**Computed effective electron mass and density for crystals that contain silicon**

The table lists the effective electron mass and density of 7 crystals that contain silicon, calculated with r2SCAN+D3(BJ) in the unnamed plane-wave code.

| crystal | structure | electron mass (mₑ) | density (g/cm³) |
|---|---|---|---|
| SiH9C3Cl | P2_1/m | 0.54 | 1.2 |
| Li2SiF6 | P321 | 0.66 | 3.0 |
| ZrSi3S8 | P-3m1 | 0.37 | 3.1 |
| Li6Si2SnF18 | P3 | 1.57 | 3.4 |
| Li6SiSn2F18 | P3 | 0.97 | 3.8 |
| Sr2SiO4 | I4/mmm | 0.54 | 5.3 |
| Si2GeSn3N8 | Cm | 0.26 | 6.5 |

SiH9C3Cl marks the lower end of the density values with 1.2 g/cm³, and Si2GeSn3N8 the upper end with 6.5 g/cm³. Across these crystals, knowing the effective electron mass tells little about the density.

Whether each of these crystals can actually be made lies outside what such calculations show, and some exist only on paper.